For 13 crystals that contain aluminium, the following table gives the heat capacity at 300 K, elastic constant C11, minimum optical phonon frequency and Debye temperature. All values were calculated with PET-OMAD-S, using UPET.

```
crystal    structure  isobaric heat capacity at 300 K (J/(K·mol of atoms))  C11 (GPa)  min. optical phonon at Γ (cm⁻¹)  elastic Debye temperature (K)
Sc2AlN3       I4/mmm                                                 18.92        433                           145.60                          940.9
Ti3AlC         Pm-3m                                                 20.37        308                           249.59                          632.5
AlRu           P2_13                                                 22.54        290                           109.50                          438.9
Al2NiRh       P4/mmm                                                 22.84        245                           152.66                          456.1
HfAlPd2      Heusler                                                 24.61        186                            84.00                          199.9
ScAlPd2      Heusler                                                 24.16        162                            95.68                          288.3
YAl2     cubic Laves                                                 23.39        156                           146.71                          454.2
ZrAl3     Cu3Au type                                                 23.06        154                           205.08                          477.2
AlAg       NiAs type                                                 23.59        154                            48.37                          286.2
Al2AsP          R-3m                                                 23.44        146                           117.78                          430.2
AlAg        I4_1/amd                                                 25.24        142                           109.13                          229.0
Al3Ag         I4/mmm                                                 24.93        121                           110.79                          308.8
AlIn3P4        P-4m2                                                 22.25        121                            60.31                          319.9
```

Crystals with a higher Debye temperature mostly have a lower heat capacity at 300 K. Compare YAl2 with AlIn3P4. The Debye temperature of YAl2 is 454.2 K, that of AlIn3P4 319.9 K, and yet the heat capacity at 300 K of YAl2 (23.39 J/(K·mol of atoms)) is higher than that of AlIn3P4 (22.25 J/(K·mol of atoms)).